SevenNet 0.13.0 calculations with SevenNet-0 provided the substitution energy and change in volume per atom of the 10 point defects in crystals that contain molybdenum in the table.

| crystal | crystal structure | defect | substitution energy (eV) | change in volume (%) |
|---|---|---|---|---|
| Mo | bcc | Ni-doped, cell of 32 atoms | −0.2 | −0.73 |
| Co3Mo | P6_3/mmc | Nb-doped, cell of 24 atoms | 0.0 | 0.81 |
| W3MoSi8 | Cmmm | Ta-doped, cell of 36 atoms | 0.0 | 0.64 |
| CrW2MoN4 | P-3m1 | Mn-doped, cell of 32 atoms | 0.1 | −1.05 |
| MoSiGe | I4mm | Ta-doped, cell of 27 atoms | 0.4 | 0.99 |
| Mo3Sb7 | Im-3m | Pb-doped, cell of 40 atoms | 0.7 | 0.84 |
| Ir3Mo | P6_3/mmc | Cu-doped, cell of 24 atoms | 0.8 | −0.48 |
| Al10WMo | P312 | Cd-doped, cell of 36 atoms | 1.1 | 1.22 |
| WMoC | I-4m2 | P-doped, cell of 30 atoms | 1.4 | 1.57 |
| Mg3MoN4 | Pmn2_1 | Ag-doped, cell of 32 atoms | 3.6 | 1.51 |

Ag-doped Mg3MoN4 has the highest substitution energy in the table, 3.6 eV. The lowest value, −0.2 eV, belongs to Ni-doped Mo. Crystals with a higher substitution energy generally have a larger change in volume per atom as well. Contrary to this tendency, the change in volume per atom of Cu-doped Ir3Mo (−0.48 %) is smaller than that of Nb-doped Co3Mo (0.81 %), even though the substitution energy of Cu-doped Ir3Mo (0.8 eV) is higher than that of Nb-doped Co3Mo (0.0 eV). Energies are for neutral defects. Atoms removed from or added to the crystal are taken from or returned to the pure elements.